**Crystals that contain carbon: density of states near the Fermi level, volume per atom and formation energy**

The table below lists the density of states near the Fermi level, volume per atom and formation energy of 21 crystals that contain carbon, calculated with LDA in CP2K. The mean atomic mass needs no calculation of this kind, since it follows from the formula of each crystal.

```
crystal,structure,DOS within 0.2 eV of the Fermi level (states/eV per atom),volume per atom (Å³),formation energy (eV/atom),mean atomic mass (u)
Zr2CN,R-3m,0.2,12.0,-1.65,52.1
Mg2Co3Ni3C2,P4mm,0.7,10.3,-0.08,42.6
Si5GeC4,R3m,0.2,12.0,0.00,26.1
GeSnC3,R3m,0.1,12.0,1.04,45.5
SiSn3C6,R3m,0.2,12.8,1.44,45.6
Si5C3,P-4m2,0.2,11.8,0.05,22.1
Ge2C,Imma,0.4,14.6,0.59,52.4
Cr4AlGaC2,P-6m2,0.8,10.5,-0.23,41.1
Ti4C3N,Pm-3m,0.2,9.5,-1.31,30.2
Si3GeC6,R3m,0.2,9.6,0.68,22.9
GeSn2C,P3m1,0.2,20.8,0.73,80.5
CO2,fluorite,0.6,7.0,1.99,14.7
Sn2C,antifluorite,0.3,19.9,1.63,83.1
ZrSi2Ge2C,Imm2,0.1,18.6,0.13,50.8
Ti4CN3,C2/m,0.3,9.2,-1.96,30.7
Si5GeC4,Imm2,0.1,11.6,0.02,26.1
Ti2CO,R-3m,0.4,9.5,-2.04,30.9
Si3Sn2C3,Pm,0.3,16.2,0.74,44.7
TiC,WC type,0.2,10.2,-0.21,29.9
Si4Ge3C,Amm2,0.1,17.6,0.26,42.8
LaC2,I4/mmm,0.3,16.2,-0.04,54.3
```

Crystals with a larger volume per atom mostly have a higher mean atomic mass as well. Compare Si5C3 and Ti2CO: the volume per atom is larger for Si5C3 (11.8 Å³, against 9.5 Å³), but the mean atomic mass is lower (22.1 u, against 30.9 u). Although Zr2CN and Si5C3 are close in volume per atom (12.0 Å³ against 11.8 Å³), their mean atomic masses are well apart, at 52.1 u and 22.1 u.